The table below lists the transverse speed of sound, Young's modulus and formation energy of 7 crystals of space group P4/mmm, all calculated with PBEsol in VASP 6.6.1.

| crystal | transverse speed of sound (km/s) | Young's modulus (GPa) | formation energy (eV/atom) |
|---|---|---|---|
| CaLa | 1.713 | 30 | 0.12 |
| CsGeBrCl2 | 1.998 | 40 | -1.34 |
| Hf2AlCu | 2.272 | 147 | -0.25 |
| NbRu | 2.428 | 171 | -0.18 |
| Li2ClF | 3.643 | 73 | -2.25 |
| Ca6SiGeO2 | 4.211 | 127 | -1.59 |
| NaLaSi2O6 | 5.031 | 346 | -2.85 |

Looking down the column, CaLa has the highest formation energy in the table (0.12 eV/atom), while NaLaSi2O6 has the lowest (-2.85 eV/atom). One trend stands out: when the transverse speed of sound is higher, the formation energy is in most cases lower. Looking closely, NbRu and CsGeBrCl2 do not fit the pattern. The transverse speed of sound is 2.428 km/s for NbRu and 1.998 km/s for CsGeBrCl2, while the formation energy is -0.18 eV/atom for NbRu and -1.34 eV/atom for CsGeBrCl2, so the formation energy of NbRu is higher.